Calculations with rVV10 in the unnamed code give the change in volume per atom and distance to the site's neighbours of 8 point defects in crystals that contain oxygen. The table collects the results.

```
crystal  crystal structure                                            defect  change in volume (%)  mean distance to neighbours (Å)
Bi2S2O                Cmme                        As-doped, cell of 30 atoms                  0.81                             2.93
VClO                  Pmmn   25% Se, +1.5% biaxial strain in the (001) plane                  1.93                             2.36
TaWO4                P-6m2                        Sb-doped, cell of 24 atoms                  2.87                             2.32
PbO                 P6_3mc                        Bi-doped, cell of 32 atoms                 -0.47                             2.25
MoO3                  Pnma                                            25% Li                  1.90                             2.01
HgO                   Pnma                        Ga-doped, cell of 32 atoms                 -2.40                             1.88
CuSiO3                Pmma                                            25% Al                 -0.99                             1.77
CrO3                  Ama2  16.7% P, −1.2% biaxial strain in the (001) plane                -18.24                             1.65
```

Among these crystals, the distance to the site's neighbours of As-doped Bi2S2O is largest, namely 2.93 Å. That of CrO3 with 16.7% P is smallest, namely 1.65 Å. On the whole, the change in volume per atom is larger where the distance to the site's neighbours is larger. This is a tendency, not a law. Not every pair follows this. As-doped Bi2S2O has a distance to the site's neighbours of 2.93 Å, and Sb-doped TaWO4 one of 2.32 Å. The change in volume per atom of As-doped Bi2S2O is smaller, however, at 0.81 % compared with 2.87 %.